# Comparing elastic constant C33, Young's modulus and elastic constant C44 across crystals of space group I-4m2

In this example we look at 9 crystals of space group I-4m2. For each of them the table gives the elastic constant C33, Young's modulus and elastic constant C44, all calculated with MACE-MPA-0 using MACE.

```
crystal,C33 (GPa),Young's modulus (GPa),C44 (GPa)
HfTiSi2O8,453.4,255,93
MnNi2Pd,206.6,182,92
ZrNiPtSi2,356.0,196,83
ErCoAuB2,281.6,200,69
NbSi2BiO8,413.2,166,57
NaLu2AgO4,130.2,137,51
Ga3As2P,100.2,98,50
Al3SbAs2,94.6,77,42
HfNbO4,155.6,113,31
```

Of all the crystals listed, HfTiSi2O8 has the highest Young's modulus (255 GPa) and Al3SbAs2 the lowest (77 GPa). The elastic constant C44 and the Young's modulus generally go up together here: where the elastic constant C44 is higher, the Young's modulus is usually higher too. We should not expect the rule to hold for every pair. For MnNi2Pd and ErCoAuB2, the elastic constant C44 values are 92 GPa and 69 GPa, so MnNi2Pd has the higher one, but the Young's modulus values are 182 GPa and 200 GPa, and the Young's modulus of MnNi2Pd is lower. Two crystals can be alike in one property and quite different in another. HfTiSi2O8 and MnNi2Pd have nearly the same elastic constant C44, 93 GPa and 92 GPa, but their Young's modulus differs clearly, at 255 GPa and 182 GPa.